**The maximum gap near the Fermi level and distance to the site's neighbours of point defects in crystals that contain tellurium from calculation**

The following table gives 16 point defects in crystals that contain tellurium together with their maximum gap near the Fermi level and distance to the site's neighbours, as obtained from r2SCAN calculations run in VASP 6.6.1.

```
crystal	crystal structure	defect	max. gap near the Fermi level (eV)	mean distance to neighbours (Å)
Bi2TeO2	I4/mmm	Pb-doped, cell of 25 atoms	0.3	2.509
MoTe2	–	4.17% As, sheet	1.1	2.564
Ga2Ag2TeSe3	Fmm2	Pb-doped, cell of 32 atoms	0.2	2.973
MgTe	wurtzite	6.25% Be	3.1	2.512
InGeSbTe4	–	Cd-doped, sheet, cell of 28 atoms	0.6	3.083
Ge3Sn3TeSe5	P3m1	Pb-doped, cell of 36 atoms	0.3	3.183
Cs2Te3	Cmc2_1	12.5% Ba	0.6	3.716
BaTe2	I4/mcm	25% Cs	0.7	3.822
GeSb2Te4	–	12.5% Pb, sheet	0.7	3.183
Mg3Zn3TeSe5	P31m	6.67% Sb	1.8	2.644
Ga2TeSe	–	5.56% Cd, sheet	1.5	2.753
HgCdTe2	P-4m2	Sb-doped, cell of 32 atoms	0.2	2.740
ZnTe	wurtzite	Bi-doped, cell of 36 atoms	1.3	3.057
Ge2TeSe	P3m1	Bi-doped, cell of 36 atoms	0.5	3.088
Tl3SbTe3	R3m	8.33% Zn	0.6	3.878
BaTe	CsCl type	Br-doped, cell of 32 atoms	1.3	3.725
```

There is no obvious tendency connecting maximum gap near the Fermi level and distance to the site's neighbours in this table, so one cannot be used to guess the other. Tl3SbTe3 with 8.33% Zn stands out with the largest distance to the site's neighbours in the table (3.878 Å), while the smallest distance to the site's neighbours belongs to Pb-doped Bi2TeO2 (2.509 Å).